Below are Drude plasma energy, Young's modulus and bulk modulus of 11 crystals of two elements, all computed with PBEsol in VASP.

```
crystal  structure  Drude plasma energy (eV)  Young's modulus (GPa)  bulk modulus (GPa)
TiGa3       I4/mmm                       4.6                  201.1                 114
Ti3Pd2      I4/mmm                       3.7                  139.2                 147
AlRh     NiAs type                       6.6                  198.9                 189
Al2Co         Cmcm                       4.3                  159.9                 148
TaNi3       I4/mmm                       4.3                  273.1                 245
Ti2In     P6_3/mmc                       3.4                  139.4                 116
WP         WC type                       6.0                  382.2                 259
CuRu5        P-6m2                       6.7                  389.9                 298
TaNi2       I4/mmm                       4.2                  218.8                 236
CaSi2     I4_1/amd                       4.0                   88.8                  65
TaB2        P6/mmm                       9.2                  522.4                 320
```

A higher Young's modulus tends to go with a higher Drude plasma energy. Against this tendency, the Young's modulus of TaNi3 exceeds that of AlRh (273.1 GPa against 198.9 GPa), while its Drude plasma energy is lower: 4.3 eV against 6.6 eV. Another exception: Ti2In has a higher Young's modulus than CaSi2 (139.4 GPa against 88.8 GPa) and still a lower Drude plasma energy (3.4 eV against 4.0 eV). Mean Drude plasma energy: 3.9 eV for the 3 crystals that contain titanium, 5.7 eV for the rest. Of all entries, TaB2 has the highest Drude plasma energy (9.2 eV) and Ti2In the lowest (3.4 eV).